Calculations with PBE in VASP yield the elastic constant C13, Young's modulus and mean nearest-neighbour distance of the 9 crystals of space group P-4m2 in the table.

```
crystal    C13 (GPa)  Young's modulus (GPa)  mean nearest-neighbour distance (Å)
Mg2SeS         43.58                  48.15                                2.507
SiGe2Sn        37.32                  93.89                                2.515
GeC3          122.57                 521.05                                1.729
TiAlN2        145.79                 217.09                                1.943
SiGe3          40.83                 123.51                                2.446
ScInN2        110.96                 121.05                                2.133
ZnHgTeS        38.73                  38.27                                2.564
Si3C           81.65                 196.61                                2.068
Al2GaInP4      55.16                 108.19                                2.411
```

As a tendency, crystals whose mean nearest-neighbour distance is larger have a lower elastic constant C13. An exception is Mg2SeS: its mean nearest-neighbour distance is larger than that of SiGe3 (2.507 Å against 2.446 Å), yet its elastic constant C13 is higher (43.58 GPa against 40.83 GPa). Of the crystals listed, ZnHgTeS has the largest mean nearest-neighbour distance, at 2.564 Å, and GeC3 the smallest mean nearest-neighbour distance, at 1.729 Å.